# Point defects in crystals that contain mercury: calculated maximum shift of a host atom, defect formation energy and outward shift of the neighbours

The table below lists the calculated maximum shift of a host atom, defect formation energy and outward shift of the neighbours of 7 point defects in crystals that contain mercury. All values were obtained with PET-OMAD-S in UPET.

| crystal | crystal structure | defect | max. shift of a host atom (Å) | defect formation energy (eV) | mean outward shift of neighbours (Å) |
|---|---|---|---|---|---|
| CdHg3Te4 | Pmm2 | Cd-on-Hg antisite (site 1 of 4), cell of 32 atoms | 0.01 | -0.48 | 0.0 |
| HgCdTe2 | P-4m2 | Hg-on-Cd antisite, cell of 32 atoms | 0.01 | 0.49 | 0.0 |
| MgZnCdHgTe4 | I-4 | Zn-on-Mg antisite, cell of 32 atoms | 0.12 | 0.84 | -0.1 |
| Hg2TeSe | P3m1 | Se-on-Hg antisite (next to 1 Se and 3 Te), cell of 36 atoms | 0.27 | 1.28 | 0.1 |
| HgZnTe2 | P3m1 | Te-on-Hg antisite, cell of 36 atoms | 0.46 | 1.80 | 0.1 |
| HgS | wurtzite | Hg-on-S antisite, cell of 36 atoms | 0.41 | 1.81 | 0.4 |
| Cd4HgS5 | R3m | S vacancy (site 3 of 5), cell of 29 atoms | 1.05 | 2.10 | -0.3 |

In general, the maximum shift of a host atom is larger where the defect formation energy is higher, although the trend is not strict. The trend does not hold for the Hg-on-S antisite in HgS and the Te-on-Hg antisite in HgZnTe2. Although the defect formation energy of the Hg-on-S antisite in HgS, 1.81 eV, is higher than that of the Te-on-Hg antisite in HgZnTe2, 1.80 eV, its maximum shift of a host atom is smaller, at 0.41 Å against 0.46 Å.

Energies of the neutral defects are given relative to the pure elements, with which atoms are exchanged.